**The volume per atom and Poisson's ratio of crystals of three elements as calculated**

For 9 crystals of three elements, the following table gives the volume per atom and Poisson's ratio. These values come from calculations with MACE-MPA-0, carried out in MACE 0.3.16. Mean atomic mass is included for comparison, but it comes from the formula and not from the calculations.

```
crystal,structure,mean atomic mass (u),volume per atom (Å³),Poisson's ratio
Ti3NbC4,Pm-3m,35.6,10.50,0.212
YScO3,P6_3/mmc,36.4,13.86,0.302
Al7Co4Cu3,P3m1,43.9,13.01,0.323
Si3Ge5Sn2,I-4m2,68.5,24.31,0.314
LuSiO,R-3m,73.0,16.14,0.255
InCoNi,P3m1,77.5,14.75,0.365
MnCu3Sb2,P4mm,81.5,17.00,0.336
Fe7NiPt8,Cmmm,125.6,14.01,0.318
NbReW,Cmmm,154.3,16.32,0.334
```

The Poisson's ratio ranges from 0.212 for Ti3NbC4 up to 0.365 for InCoNi, so these two crystals mark the lowest and the highest Poisson's ratio in the table. If we order the crystals by mean atomic mass, we see that those with a higher mean atomic mass mostly also have a higher Poisson's ratio, though not in every case. LuSiO and Al7Co4Cu3 run against this tendency. LuSiO has the higher mean atomic mass (73.0 u against 43.9 u), while its Poisson's ratio of 0.255 is lower than the 0.323 of Al7Co4Cu3.